**Numerical results for crystals that contain bromine: maximum zone-centre phonon frequency without LO shift, band gap and minimum optical phonon frequency**

The following table holds the maximum zone-centre phonon frequency without LO shift, band gap and minimum optical phonon frequency of 7 crystals that contain bromine. The values come from calculations in ABINIT with PBE.

```
crystal             max. phonon at Γ, no LO shift (cm⁻¹)  band gap (eV)  min. optical phonon at Γ (cm⁻¹)
Cs2SnBr6 (Fm-3m)                                     195           1.39                               21
CaHBr (P6_3/mmc)                                     948           3.25                               69
Cs2IBr (P4/mmm)                                       73           3.66                               29
NaLiBrCl (R3m)                                       287           4.46                               78
Li6BrClO2 (P4/mmm)                                   547           4.61                              107
Na6BrCl5 (Cmmm)                                      196           4.79                               61
Li2BrCl (R-3m)                                       365           4.99                               80
```

In most cases, a higher maximum zone-centre phonon frequency without LO shift goes with a higher minimum optical phonon frequency. CaHBr and Li2BrCl depart from this tendency. The maximum zone-centre phonon frequency without LO shift of CaHBr is higher (948 cm⁻¹ against 365 cm⁻¹), but its minimum optical phonon frequency is lower (69 cm⁻¹ against 80 cm⁻¹). The mean minimum optical phonon frequency is 88 cm⁻¹ among the 3 crystals that contain lithium and 45 cm⁻¹ among the others. A similar maximum zone-centre phonon frequency without LO shift does not imply a similar minimum optical phonon frequency: Cs2SnBr6 has 195 cm⁻¹ and 21 cm⁻¹, Na6BrCl5 has 196 cm⁻¹ and 61 cm⁻¹.